### The minimum direct gaps of crystals that contain tellurium, as calculated

The following table holds calculated values of the minimum direct gaps for 8 crystals that contain tellurium. The calculations were done with LDA in GPAW 26.7.0. The crystal structures had been relaxed with r2SCAN before these calculations were made. No calculation was needed for the mean atomic mass, since it follows from the formula.

```
crystal,mean atomic mass (u),minimum direct gap (eV)
Pb2TeSe (Pm),155.24,0.416
Ga2PbTe4 (Cccm),122.44,0.759
Lu2Te3 (R-3c),146.55,1.233
Pb3TeSe2 (Immm),151.19,0.258
BeTe (zinc blende),68.31,3.469
ZnAlInTe2S2 (C2),75.21,0.829
Cd2Pb2TeSeS2 (Amm2),113.74,0.848
Zn6Te5S (P-4m2),88.53,0.922
```

A tendency can be seen for the minimum direct gap to be smaller where the mean atomic mass is higher. Against this tendency, Lu2Te3 has a higher mean atomic mass than ZnAlInTe2S2 (146.55 u against 75.21 u) and still a larger minimum direct gap (1.233 eV against 0.829 eV). The largest minimum direct gap in the table is found for BeTe (3.469 eV), and the smallest for Pb3TeSe2 (0.258 eV).